### Calculated lattice parameter a and formation energy of crystals with the rock-salt structure

Here you find 6 crystals with the rock-salt structure with their lattice parameter a and formation energy, all calculated with PBEsol using VASP 6.6.1.

```
crystal   a (Å)  formation energy (eV/atom)
SiC      4.0361                        0.38
GeC      4.3441                        1.15
PtSi     4.9990                       -0.36
LuS      5.3152                       -2.01
PdTe     5.5061                       -0.29
CeS      5.5986                       -2.09
```

Crystals with a higher formation energy mostly have a smaller lattice parameter a. Compare GeC with SiC: with formation energy values of 1.15 eV/atom and 0.38 eV/atom, the formation energy of GeC is higher. Its lattice parameter a, however, is larger, at 4.3441 Å against 4.0361 Å. The formation energy ranges from -2.09 eV/atom for CeS up to 1.15 eV/atom for GeC.